We calculate the maximum atomic spin moment and gap between filled and empty levels of 7 point defects in crystals that contain oxygen with mTASK, using VASP, and collect the results in the table below. The structures come from a prior relaxation with HSE06.

```
crystal,crystal structure,defect,max. spin moment of an atom (μB),gap between filled and empty levels (eV)
Ta2O5,Pmmn,25% Mn,3.14,0.07
HfSiO4,I4_1/amd,"Ba-doped, cell of 48 atoms",0.23,0.48
BaTiO3,Amm2,"As-doped, cell of 40 atoms",0.41,0.84
MgWO4,P2/c,12.5% Cu,0.74,1.05
HfO2,P4_2/nmc,"Rh-doped, cell of 24 atoms",0.76,1.10
Li3NbO4,I-43m,"N-doped, cell of 32 atoms",0.58,1.67
BeO,P4_2/mnm,"P-doped, cell of 32 atoms",0.39,1.73
```

No consistent trend links the gap between filled and empty levels to the maximum atomic spin moment among the crystals listed. P-doped BeO has the largest gap between filled and empty levels in the table (1.73 eV), and Ta2O5 with 25% Mn has the smallest gap between filled and empty levels (0.07 eV).